# On the density and volume per atom of crystals of space group P6/mmm

This table collects calculated values of density and volume per atom for 18 crystals of space group P6/mmm. The calculations used PBE as implemented in VASP 6.6.1. The mean atomic mass is not a result of the calculations. It follows directly from the formula.

| crystal | density (g/cm³) | mean atomic mass (u) | volume per atom (Å³) |
|---|---|---|---|
| Os2Sn | 16.1 | 166 | 17.14 |
| PdPt2Se3 | 9.3 | 122 | 21.80 |
| WGe5 | 8.6 | 91 | 17.59 |
| Pd2S | 8.5 | 82 | 15.99 |
| ZrPbO4 | 8.3 | 60 | 12.11 |
| TiTa2Si3 | 8.2 | 82 | 16.63 |
| Ta3I2 | 6.9 | 159 | 38.41 |
| Zr2C | 6.5 | 65 | 16.46 |
| Li3Os | 6.4 | 53 | 13.64 |
| WS2F | 6.1 | 67 | 18.04 |
| BiTe4 | 5.5 | 144 | 43.26 |
| InSe5 | 5.2 | 85 | 27.00 |
| GeSnSe3 | 4.5 | 86 | 31.81 |
| RbV2 | 3.6 | 62 | 28.96 |
| Ca3C8 | 3.4 | 20 | 9.61 |
| SiP7 | 3.2 | 31 | 15.70 |
| ScSi8 | 2.8 | 30 | 17.57 |
| Be2S | 2.4 | 17 | 11.75 |

Where the density is higher, the mean atomic mass is usually higher too. One exception is ZrPbO4. Its density of 8.3 g/cm³ exceeds the 4.5 g/cm³ of GeSnSe3, but its mean atomic mass (60 u) is lower than that of GeSnSe3 (86 u). Of the two crystals, GeSnSe3 has the heavier atoms. It is nonetheless the less dense one. The reason is the volume per atom, which is 31.81 Å³ for GeSnSe3 and 12.11 Å³ for ZrPbO4. The extra room more than offsets the extra mass. Of all crystals in the table, Os2Sn has the highest density, at 16.1 g/cm³. The lowest density belongs to Be2S, at 2.4 g/cm³.